# Calculated surface energy and electron affinity for films that contain tellurium

We consider 6 films that contain tellurium. Their surface energy and electron affinity were calculated with ABINIT at the PBEsol level and are listed below.

<table>
<tr><th>crystal</th><th>crystal structure</th><th>film</th><th>surface energy (J/m²)</th><th>electron affinity (eV)</th></tr>
<tr><td>TeSe(100)</td><td>C2</td><td>16.7 Å</td><td>0.544</td><td>5.0</td></tr>
<tr><td>PtTeSe(11-20)</td><td>P3m1</td><td>3.9 Å</td><td>0.757</td><td>4.2</td></tr>
<tr><td>BiSbTe(11-20)</td><td>P3m1</td><td>6.6 Å</td><td>0.417</td><td>4.1</td></tr>
<tr><td>CaPbTe2(11-20)</td><td>R-3m</td><td>6.8 Å</td><td>0.618</td><td>3.8</td></tr>
<tr><td>ZnTe(110)</td><td>zinc blende</td><td>10.7 Å</td><td>0.343</td><td>3.4</td></tr>
<tr><td>Li2Te(111)</td><td>antifluorite</td><td>11.2 Å</td><td>0.271</td><td>1.8</td></tr>
</table>

In general, a larger electron affinity goes together with a higher surface energy. TeSe(100) and PtTeSe(11-20) form an exception: with electron affinity values of 5.0 eV and 4.2 eV, the surface energy of TeSe(100) (0.544 J/m²) is lower than that of PtTeSe(11-20) (0.757 J/m²). The surface energy ranges from 0.271 J/m² for Li2Te(111) to 0.757 J/m² for PtTeSe(11-20).